### Calculated defect formation energy, outward shift of the neighbours and maximum shift of a host atom of point defects in crystals that contain lead

The table below lists the defect formation energy, outward shift of the neighbours and maximum shift of a host atom of 10 point defects in crystals that contain lead. All values were calculated with PBEsol in VASP.

```
crystal      crystal structure                                                                       defect  defect formation energy (eV)  mean outward shift of neighbours (Å)  max. shift of a host atom (Å)
CaNi4Si2Pb               P-6m2                                          Si-on-Pb antisite, cell of 32 atoms                         -0.36                                 -0.19                            0.2
Ta6SnPb                   Pm-3                                          Ta-on-Sn antisite, cell of 32 atoms                         -0.31                                 -0.03                            0.0
CdPbTeSe                   R3m  Se-on-Te antisite, +3% biaxial strain in the (0001) plane, cell of 28 atoms                         -0.30                                 -0.13                            0.2
Pb2TeSe                     Cm                            Te-on-Pb antisite (site 5 of 6), cell of 24 atoms                          1.74                                 -0.04                            0.2
MgPb3Te2Se2               R-3m                                  Pb vacancy (next to 6 Te), cell of 31 atoms                          1.77                                 -0.11                            0.3
SnPbSeS                    R3m                                                 Se vacancy, cell of 27 atoms                          2.17                                 -0.10                            0.3
Pb2SeS                  P4/mmm                   Se-on-Pb antisite (next to 4 S and 2 Se), cell of 32 atoms                          2.71                                  0.02                            0.3
Si2PbC3                 P6_3mc                                   C vacancy (next to 4 Si), cell of 35 atoms                          3.35                                  0.02                            0.2
HfMoPb2S4                P-6m2                                                 Hf vacancy, cell of 31 atoms                          4.52                                 -0.08                            0.2
Ba3HfPb2O9              P4/mmm                                   Ba vacancy (site 1 of 2), cell of 29 atoms                          9.00                                  0.12                            0.2
```

The largest outward shift of the neighbours in this set belongs to the Ba vacancy in Ba3HfPb2O9 (0.12 Å) and the smallest to the Si-on-Pb antisite in CaNi4Si2Pb (-0.19 Å). The defect formation energy and the outward shift of the neighbours move mostly in the same direction: a higher defect formation energy usually goes with a larger outward shift of the neighbours. Compare the Pb vacancy in MgPb3Te2Se2 with the Ta-on-Sn antisite in Ta6SnPb: although the Pb vacancy in MgPb3Te2Se2 has the higher defect formation energy, 1.77 eV as opposed to -0.31 eV, its outward shift of the neighbours (-0.11 Å) is smaller than that of the Ta-on-Sn antisite in Ta6SnPb (-0.03 Å).

The defects are neutral, and their energies are for atoms exchanged with the pure elements.